For 8 crystals of the Cu3Au type, transverse speed of sound, formation energy, Poisson's ratio and lattice parameter a were calculated with PET-OMat-S using UPET 0.3.1. The results are listed below.

```
crystal,transverse speed of sound (km/s),formation energy (eV/atom),Poisson's ratio,a (Å)
TaCo3,3.11,-0.242,0.274,3.6355
Al3Co,3.81,-0.223,0.298,3.7874
TaRu3,2.90,-0.175,0.307,3.8965
CuPd3,2.09,-0.078,0.367,3.8713
Cu3Ge,1.82,0.020,0.386,3.7119
PdRh3,2.94,0.087,0.297,3.8562
Cu3Ir,2.03,0.113,0.369,3.6915
CuIr3,2.04,0.227,0.361,3.8359
```

The highest formation energy in the table belongs to CuIr3 at 0.227 eV/atom, the lowest to TaCo3 at -0.242 eV/atom. In most pairs of crystals, the one with the higher formation energy has the lower transverse speed of sound. The tendency does not hold for PdRh3 and CuPd3. With formation energy values of 0.087 eV/atom and -0.078 eV/atom, the transverse speed of sound of PdRh3 is higher: 2.94 km/s against 2.09 km/s.